Young's modulus, elastic constant C44 and Drude plasma energy calculated for crystals of space group P4/mmm

This memo collects calculated Young's modulus, elastic constant C44 and Drude plasma energy for 13 crystals of space group P4/mmm. The calculations were run with PBE in VASP.

| crystal | Young's modulus (GPa) | C44 (GPa) | Drude plasma energy (eV) |
|---|---|---|---|
| Al2RhRu | 280.84 | 113 | 5.80 |
| ZnPd | 135.57 | 76 | 7.04 |
| NiAu | 83.48 | 92 | 5.61 |
| MnAl | 206.19 | 122 | 5.44 |
| In3Ni | 29.11 | 3 | 6.89 |
| TiAl2Ag | 149.95 | 74 | 4.29 |
| MnPd | 135.19 | 82 | 5.99 |
| ZrTiN2 | 405.65 | 135 | 7.56 |
| TiTaCo2 | 192.85 | 77 | 4.51 |
| TiNbRu2 | 227.16 | 85 | 4.69 |
| TiNbB2 | 309.53 | 93 | 6.08 |
| Fe2PdPt | 222.12 | 104 | 6.22 |
| Al3Ni2Rh | 208.17 | 111 | 5.71 |

Knowing the Drude plasma energy of a crystal in this table says little about its elastic constant C44. Of the crystals in the table, ZrTiN2 has the highest Drude plasma energy, at 7.56 eV, and TiAl2Ag has the lowest, at 4.29 eV.